Calculations with LDA in VASP give the lattice parameter b and volume per atom for each of the 6 crystals of space group P2/m that contain gold in the table.

```
crystal      b (Å)  volume per atom (Å³)
Zn2Co4AgAu  2.6427                  12.3
Fe3Ni3Au2   2.6822                  12.2
Ni2Cu3Au3   2.7235                  12.9
Fe3Ni2Au3   2.7276                  12.9
Fe3NiAu4    2.7952                  13.8
Fe3Au5      2.8250                  14.9
```

As a tendency, a larger volume per atom goes with a larger lattice parameter b. A few crystals may depart from it. Not every pair follows the tendency. Zn2Co4AgAu has the larger volume per atom (12.3 Å³, compared with 12.2 Å³ for Fe3Ni3Au2), yet its lattice parameter b is smaller (2.6427 Å, compared with 2.6822 Å). Of the crystals in the table, Fe3Au5 has the largest volume per atom (14.9 Å³) and Fe3Ni3Au2 has the smallest volume per atom (12.2 Å³).